## Table of lattice parameter a and transverse speed of sound for crystals of space group I4/mmm

Each of the 11 crystals of space group I4/mmm in the table has its lattice parameter a and transverse speed of sound from a calculation with LDA, run in CP2K.

<table>
<tr><th>crystal</th><th>a (Å)</th><th>transverse speed of sound (km/s)</th></tr>
<tr><td>Pb3SeS2</td><td>4.155</td><td>2.1</td></tr>
<tr><td>SnPb2SeS2</td><td>4.123</td><td>2.2</td></tr>
<tr><td>Ca4Bi2O</td><td>4.645</td><td>2.5</td></tr>
<tr><td>Ge3Te2S</td><td>4.048</td><td>2.7</td></tr>
<tr><td>Ca4Sb2O</td><td>4.598</td><td>3.1</td></tr>
<tr><td>Ca4As2O</td><td>4.466</td><td>3.6</td></tr>
<tr><td>VCo2Si2</td><td>3.499</td><td>3.6</td></tr>
<tr><td>Ca4P2O</td><td>4.426</td><td>4.2</td></tr>
<tr><td>YSc2InN4</td><td>4.603</td><td>4.6</td></tr>
<tr><td>YSc2GaN4</td><td>4.565</td><td>4.8</td></tr>
<tr><td>MnSi2</td><td>3.050</td><td>5.0</td></tr>
</table>

MnSi2 has the highest transverse speed of sound in the table, 5.0 km/s, and Pb3SeS2 has the lowest, at 2.1 km/s. In this table, the lattice parameter a and the transverse speed of sound show no clear relation. Nearly the same lattice parameter a does not mean the same transverse speed of sound, as Ca4Bi2O (4.645 Å, 2.5 km/s) and YSc2InN4 (4.603 Å, 4.6 km/s) show. The series Ca4P2O 4.2 km/s, Ca4As2O 3.6 km/s, Ca4Sb2O 3.1 km/s, Ca4Bi2O 2.5 km/s replaces one element by the next one down its group. The transverse speed of sound decreases at every step.